Young's modulus, elastic constant C11, bulk modulus and elastic constant C33 in a set of crystals that contain silicon

The Young's modulus, elastic constant C11, bulk modulus and elastic constant C33 shown here for 9 crystals that contain silicon were obtained by calculation, with MACE-MPA-0 as the method and MACE as the program.

```
crystal,structure,Young's modulus (GPa),C11 (GPa),bulk modulus (GPa),C33 (GPa)
Si3Ge4Pb,P-4m2,66,100.32,57,78.2
ZrCoNiSi2,I-4m2,240,281.50,175,285.2
Hf3Si3N8,P-6,53,166.26,140,251.4
MgSc2Si2O8,P-3c1,76,135.43,96,133.2
TiTa2SiC4,P3m1,164,268.10,173,265.8
SiSn2Pb7,R3m,20,41.31,30,42.4
MoSiSn,P3_212,168,252.09,182,276.2
Co6PdPtSi8,R3,224,340.25,225,367.4
Ni2Ir3RuSi3,P3m1,104,260.13,190,205.7
```

If we compare the elastic constant C11 with the elastic constant C33, we find that the two rise together for the most part. TiTa2SiC4 does not fit this tendency: its elastic constant C11 is higher than that of MoSiSn (268.10 GPa against 252.09 GPa), yet its elastic constant C33 is lower (265.8 GPa against 276.2 GPa). The highest elastic constant C33 in the table belongs to Co6PdPtSi8, at 367.4 GPa, and the lowest to SiSn2Pb7, at 42.4 GPa.